For 6 films that contain yttrium, the ionisation energy, surface energy and minimum direct gap were calculated with PBE. The calculations were run in Quantum ESPRESSO, and the results are collected in the table below.

```
crystal          crystal structure    film  ionisation energy (eV)  surface energy (J/m²)  minimum direct gap (eV)
YScAlN3(100)                  C2/m  14.4 Å                    3.29                    2.0                    0.904
Y2ScAlN4(11-20)                R3m   6.6 Å                    3.22                    1.7                    1.218
LuYO3(11-20)                 P-3m1   7.2 Å                    4.43                    1.4                    2.779
YTaO4(010)                    C2/c   5.5 Å                    7.07                    1.2                    4.067
Y2ZrCdO6(001)               P2_1/c  11.5 Å                    5.22                    1.1                    2.083
YSc4N5(001)                   I4/m   4.6 Å                    3.20                    1.0                    0.601
```

The surface energy and the minimum direct gap appear to vary independently of each other within this set. The surface energy ranges from 1.0 J/m² for YSc4N5(001) to 2.0 J/m² for YScAlN3(100).